**Data on band gap and ionisation energy for single layers**

Using VASP 6.6.1 with r2SCAN+rVV10, we calculated the band gap and ionisation energy of 10 single layers, and the results are collected in the table. Geometries come from an earlier relaxation with PBE.

```
crystal   band gap (eV)  ionisation energy (eV)
LiAlBr4            3.78                   7.195
WMoTe4             1.16                   4.965
LiAlCl4            5.33                   7.998
Ge4Te3Se           0.94                   4.375
Bi2S3              1.37                   6.714
LiAlI4             2.05                   6.292
Sc2Te3             0.91                   5.694
Hf2Se3S            1.00                   6.050
WMoO4              1.21                   6.833
Sb2S3              0.89                   6.061
```

Across the table, band gap mostly increases along with ionisation energy, so a higher ionisation energy tends to mean a larger band gap. For Sb2S3 (ionisation energy 6.061 eV, band gap 0.89 eV) and WMoTe4 (ionisation energy 4.965 eV, band gap 1.16 eV), the tendency fails: the higher ionisation energy belongs to Sb2S3, yet its band gap is smaller. WMoO4 is another exception: its ionisation energy is higher than that of LiAlI4 (6.833 eV vs. 6.292 eV), yet its band gap is smaller (1.21 eV vs. 2.05 eV).